### Crystals that contain zirconium: bulk modulus, formation energy and Young's modulus

Calculated values of bulk modulus, formation energy and Young's modulus are reported here for 13 crystals that contain zirconium. All calculations used PET-MAD-S 1.6 as implemented in UPET 0.3.1.

```
crystal            bulk modulus (GPa)  formation energy (eV/atom)  Young's modulus (GPa)
Zr3Hf3C2N4 (Amm2)               210.3                       −1.72                 367.09
Zr2Hf2CN2 (P2)                  183.4                       −1.51                 330.71
ZrHf5C2N4 (Cmmm)                218.9                       −1.70                 381.25
ZrTi3Si4Ge4 (C2)                114.7                       −0.45                 200.87
Zr7Nb2 (P-6m2)                   97.2                        0.07                 103.96
Zr6HfCN6 (Cm)                   207.9                       −1.87                 346.23
MgZrAlIr (F-43m)                132.7                       −0.62                 154.96
ZrTi2VSi8 (Amm2)                131.4                       −0.49                 234.14
ZrPtGe (P-43m)                  104.8                       −0.70                  81.47
ZrHf3Re8 (P3m1)                 169.5                       −0.44                 138.81
ZrTiSi2Ge2 (F222)               112.3                       −0.45                 190.64
Zr4C3N (Pm-3m)                  212.8                       −1.33                 386.95
ZrC (rock salt)                 210.2                       −1.05                 374.00
```

Zr7Nb2 has the highest formation energy, at 0.07 eV/atom. Zr6HfCN6 has the lowest, at −1.87 eV/atom. Formation energy and bulk modulus tend to move in opposite directions here. Crystals with a higher formation energy mostly show a lower bulk modulus. ZrHf3Re8 and ZrPtGe do not follow this tendency. ZrHf3Re8 has the higher formation energy (−0.44 eV/atom against −0.70 eV/atom), but its bulk modulus is higher (169.5 GPa against 104.8 GPa). Of the crystals listed, 5 contain nitrogen. Their mean formation energy is −1.63 eV/atom, against −0.52 eV/atom for the others. The results do not address whether each crystal can be made. Not all of them have been made, and some exist only on paper.